Below, distance to the site's neighbours and change in volume per atom for 14 point defects in crystals that contain sulfur. All of it was calculated in GPAW 26.7.0 at the PBE+D3(BJ) level.

```
crystal     crystal structure                                                              defect  mean distance to neighbours (Å)  change in volume (%)
Sn2SeS3                  P3m1                                          Bi-doped, cell of 24 atoms                            3.067                 1.190
Mo4Te3SeS4               P3m1                                                              25% Cl                            2.554                 0.923
TaS2                CdI2 type                                                            11.1% Sc                            2.513                 1.945
HfSnS4                   C2/m                                                              25% Al                            2.456                -3.658
ReMoTeS3                 P3m1                                          Se-doped, cell of 24 atoms                            2.560                -0.456
ZrTiS4                  P-3m1                                          As-doped, cell of 24 atoms                            2.699                -1.408
Mo2SeS3                 P-3m1                                          Sb-doped, cell of 36 atoms                            2.794                 0.495
Ga4SeS3                  P3m1                                          Si-doped, cell of 32 atoms                            2.270                -0.678
Hf2Se3S                 P-3m1                                          As-doped, cell of 36 atoms                            2.651                -0.812
TaWS4                   P-6m2                                          As-doped, cell of 24 atoms                            2.638                 0.404
TaVS4                   P-6m2                                          Sb-doped, cell of 24 atoms                            2.597                 2.651
WMo3S8                  P-6m2                                                            16.7% Re                            2.393                -0.343
WMoSe2S2                P-6m2                                          As-doped, cell of 24 atoms                            2.542                -0.193
Ga4Se3S                  P3m1  Bi-doped, +2% biaxial strain in the (0001) plane, cell of 32 atoms                            2.699                 0.906
```

Knowing the change in volume per atom here tells you little about the distance to the site's neighbours. The 3 crystals that contain tantalum have a mean change in volume per atom of 1.667 %. For the others it is -0.367 %. The change in volume per atom spans from HfSnS4 with 25% Al, at -3.658 %, to Sb-doped TaVS4, at 2.651 %.